Here we collect 7 crystals of four elements together with their mean nearest-neighbour distance, density and net spin moment per atom. Every value was calculated with r2SCAN, using GPAW 26.7.0.

```
crystal	mean nearest-neighbour distance (Å)	density (g/cm³)	net moment per atom (μB)
CoCuRhIr (P3m1)	2.58	13.329	0.82
FeH4Cl2O2 (C2/m)	1.38	2.426	0.44
KRu2BiO6 (Imm2)	2.07	7.523	0.40
Co5Ni2Si2Ge2 (P3m1)	2.32	7.895	0.35
Sr2RuPbO6 (I4/m)	2.12	7.014	0.23
Ti2FeCoSb2 (R3m)	2.55	7.280	0.17
YTiAl2O6 (R3)	1.96	4.613	0.10
```

In most of the table, the mean nearest-neighbour distance grows with the density, so that a higher density tends to come with a larger mean nearest-neighbour distance. KRu2BiO6 and Sr2RuPbO6 go against this. Although KRu2BiO6 has the higher density of the two (7.523 g/cm³ and 7.014 g/cm³), its mean nearest-neighbour distance of 2.07 Å is smaller than the 2.12 Å of Sr2RuPbO6. The mean density is 9.501 g/cm³ for the 3 crystals that contain cobalt and 5.394 g/cm³ for all the others. Of all the crystals in the table, CoCuRhIr has the highest density, 13.329 g/cm³, and FeH4Cl2O2 the lowest, 2.426 g/cm³.